### Data for crystals that contain gold: density of states near the Fermi level and formation energy

The 16 crystals that contain gold below are listed with their density of states near the Fermi level and formation energy, computed by PBE+D3(BJ) in VASP. Mean atomic mass: computed from the formula, independent of the calculations.

| crystal | structure | DOS within 0.2 eV of the Fermi level (states/eV per atom) | mean atomic mass (u) | formation energy (eV/atom) |
|---|---|---|---|---|
| Li2AuSb | F-43m | 0.07 | 83 | -0.587 |
| InAuBr4 | P3m1 | 1.12 | 105 | -0.490 |
| AlAuI4 | R-3m | 0.91 | 122 | -0.423 |
| InAuS2 | P3m1 | 0.19 | 94 | -0.264 |
| GaAuSe2 | P4/nmm | 0.27 | 106 | -0.219 |
| InCdAu2Sn | P-6m2 | 0.36 | 148 | -0.159 |
| InAuAsCl | P3m1 | 0.45 | 106 | -0.118 |
| GaAuSeS | Pmm2 | 0.15 | 94 | -0.075 |
| Ga3Au | Fm-3m | 0.32 | 102 | -0.044 |
| InAuAsI | P3m1 | 0.55 | 128 | -0.036 |
| TlAuS2 | P3m1 | 0.36 | 116 | -0.030 |
| AuBiAsCl | R3m | 0.65 | 129 | -0.008 |
| AuSbPCl | P3m1 | 0.37 | 96 | 0.007 |
| AuSbPI | P3m1 | 0.52 | 119 | 0.100 |
| AlAuH4 | Cmmm | 0.06 | 38 | 0.242 |
| Au4C3 | R-3m | 0.42 | 118 | 1.652 |

InAuBr4 has the highest density of states near the Fermi level in the table, 1.12 states/eV per atom. The lowest is that of AlAuH4, 0.06 states/eV per atom. Crystals with a higher density of states near the Fermi level tend to have a higher mean atomic mass. Counter to this, InAuBr4 combines a higher density of states near the Fermi level than InCdAu2Sn (1.12 states/eV per atom against 0.36 states/eV per atom) with a lower mean atomic mass (105 u against 148 u). The 3 crystals that contain iodine have a mean density of states near the Fermi level of 0.66 states/eV per atom, the remaining ones 0.37 states/eV per atom.